### Volume per atom and elastic constant C12 across crystals of space group Fm-3m

Below are 13 crystals of space group Fm-3m. For each one, the table gives volume per atom and elastic constant C12. The values come from PBE calculations in VASP.

```
crystal    volume per atom (Å³)  C12 (GPa)
Cs2ReCl6                   33.1        6.2
Cs2MoCl6                   32.9        7.4
Cs2NaBiF6                  20.4       19.7
NaGa3                      20.0       36.5
Li3Bi                      18.9       23.2
Li6MnCl8                   18.5       19.6
Cs2NaCrF6                  17.2       28.9
HfNiF6                     16.2       29.0
Ba2LuNbO6                  15.0       74.4
Li3As                      14.4       29.9
Sr2MgMoO6                  12.7       79.6
Na2NbSbO6                  12.4       66.2
Mn3Al                      11.6      134.3
```

The volume per atom ranges from 11.6 Å³ for Mn3Al to 33.1 Å³ for Cs2ReCl6. Crystals with a larger volume per atom mostly have a lower elastic constant C12. The tendency does not hold for NaGa3 and Cs2NaCrF6. The volume per atom is 20.0 Å³ for NaGa3 and 17.2 Å³ for Cs2NaCrF6. The elastic constant C12 is 36.5 GPa for NaGa3 and 28.9 GPa for Cs2NaCrF6, so higher for NaGa3. The mean volume per atom is 28.2 Å³ for the 3 crystals that contain chlorine, and 15.9 Å³ for the others.